**Calculated net spin moment per atom, lattice parameter a, formation energy and density for crystals of space group R3m that contain selenium**

Below, net spin moment per atom, lattice parameter a, formation energy and density for 7 crystals of space group R3m that contain selenium. All of it was calculated in VASP at the rev-vdW-DF2 level.

| crystal | net moment per atom (μB) | a (Å) | formation energy (eV/atom) | density (g/cm³) |
|---|---|---|---|---|
| ReMoSe4 | 0.074 | 3.3169 | −0.38 | 8.1 |
| TiMnSe3 | 0.921 | 3.5862 | −0.73 | 5.5 |
| Cr2TeSe2 | 1.200 | 3.6792 | −0.29 | 6.1 |
| V2TeSe2 | 0.772 | 3.6008 | −0.44 | 6.1 |
| NbVSe4 | 0.116 | 3.3947 | −0.78 | 6.2 |
| MnNiSe2 | 0.804 | 3.8104 | −0.31 | 5.7 |
| VSe2 | 0.121 | 3.3222 | −0.72 | 5.9 |

Looking at net spin moment per atom, the range runs from 0.074 μB for ReMoSe4 up to 1.200 μB for Cr2TeSe2. A larger lattice parameter a usually comes with a larger net spin moment per atom here, with some exceptions. Take V2TeSe2 and TiMnSe3: the lattice parameter a is larger for V2TeSe2 (3.6008 Å against 3.5862 Å), but the net spin moment per atom is smaller (0.772 μB against 0.921 μB).